The density of states near the Fermi level and maximum shift of a host atom of 12 tantalum vacancies were calculated with PBE in Quantum ESPRESSO, and the results are collected in the following table.

```
crystal      crystal structure                                       defect  DOS within 0.4 eV of the Fermi level (states/eV per atom)  max. shift of a host atom (Å)
Ta3B2                   P4/mbm  Ta vacancy (12-fold site), cell of 29 atoms                                                      0.343                          0.069
Ta3NbC4                   Cmmm   Ta vacancy (site 1 of 2), cell of 31 atoms                                                      0.318                          0.086
HfTa2NbC3                  R3m   Ta vacancy (6-fold site), cell of 27 atoms                                                      0.360                          0.094
TaWMoN3                   P3m1                 Ta vacancy, cell of 23 atoms                                                      0.357                          0.102
TaC                   P6_3/mmc                 Ta vacancy, cell of 31 atoms                                                      0.347                          0.109
TaNb2N3                  P-6m2                 Ta vacancy, cell of 23 atoms                                                      0.277                          0.114
TiTaCN                  P4/mmm                 Ta vacancy, cell of 31 atoms                                                      0.348                          0.123
TaWCN                     Pmm2                 Ta vacancy, cell of 31 atoms                                                      0.210                          0.143
Ta                         bcc                 Ta vacancy, cell of 31 atoms                                                      1.220                          0.151
ZrTaC2                  P4/mmm                 Ta vacancy, cell of 31 atoms                                                      0.236                          0.153
Ta5MoN6                  P-31m   Ta vacancy (site 1 of 3), cell of 35 atoms                                                      0.315                          0.157
TiTa2Si4Ge2                 C2                 Ta vacancy, cell of 26 atoms                                                      0.345                          0.161
```

Sorting the crystals by density of states near the Fermi level leaves the maximum shift of a host atom scattered, so within this table the two are not clearly related. Compare the Ta vacancy in Ta3NbC4 and the Ta vacancy in Ta5MoN6. Their density of states near the Fermi level is almost equal (0.318 states/eV per atom and 0.315 states/eV per atom), while the maximum shift of a host atom is 0.086 Å for the first and 0.157 Å for the second.